In the table below are the effective electron mass and band gap of 7 crystals that contain magnesium. These values were not taken from elsewhere but calculated by us with LDA in SIESTA.

| crystal | electron mass (mₑ) | band gap (eV) |
|---|---|---|
| MgCd2Se3 (I-4m2) | 0.1 | 1.2 |
| K4Mg4SbAs3 (I4mm) | 0.1 | 1.2 |
| MgZn2S3 (Pmn2_1) | 0.2 | 2.5 |
| MgAgHBr2 (Pmmm) | 0.3 | 2.0 |
| Mg2SiGeN4 (P2_1) | 0.3 | 3.6 |
| MgS (rock salt) | 0.3 | 2.6 |
| MgPbSeS (P3m1) | 0.4 | 0.9 |

As far as this table shows, the effective electron mass and the band gap vary independently of each other. The largest band gap in the table belongs to Mg2SiGeN4 (3.6 eV), and the smallest to MgPbSeS (0.9 eV).